Computed formation energy and mean nearest-neighbour distance of crystals that contain zinc

Tabulated are calculated formation energy and mean nearest-neighbour distance (PBEsol, VASP 6.6.1) for 8 crystals that contain zinc. Mean atomic masses are taken from the formulas rather than computed.

| crystal | structure | mean atomic mass (u) | formation energy (eV/atom) | mean nearest-neighbour distance (Å) |
|---|---|---|---|---|
| Zn7Ag | P-6m2 | 70.7 | -0.0303 | 2.6952 |
| ZnCuTe2 | P4/mmm | 96.0 | -0.0554 | 2.7626 |
| ZnPb4Te5 | C2/m | 153.2 | -0.3018 | 3.0391 |
| Zn3CdHg2Se6 | Cm | 98.6 | -0.4676 | 2.5077 |
| Zn3Cd2Te2S3 | R3m | 77.2 | -0.5092 | 2.4357 |
| ZnPt | P4/mmm | 130.2 | -0.5616 | 2.6528 |
| Mg2ZnCdSe4 | Pm | 67.8 | -0.8992 | 2.5131 |
| ZnIn2O4 | I4/mmm | 51.3 | -1.1100 | 1.9675 |

Zn7Ag has the highest formation energy (-0.0303 eV/atom), ZnIn2O4 the lowest (-1.1100 eV/atom). Crystals with a higher formation energy mostly have a larger mean nearest-neighbour distance as well. Compared with ZnPb4Te5, Zn7Ag has a higher formation energy, -0.0303 eV/atom against -0.3018 eV/atom, but a smaller mean nearest-neighbour distance, 2.6952 Å against 3.0391 Å. A further exception is Zn3CdHg2Se6: its formation energy is higher than that of ZnPt (-0.4676 eV/atom vs. -0.5616 eV/atom), yet its mean nearest-neighbour distance is smaller (2.5077 Å vs. 2.6528 Å). A mean formation energy of -0.2888 eV/atom holds for the 3 crystals that contain tellurium, compared with -0.6137 eV/atom for the others.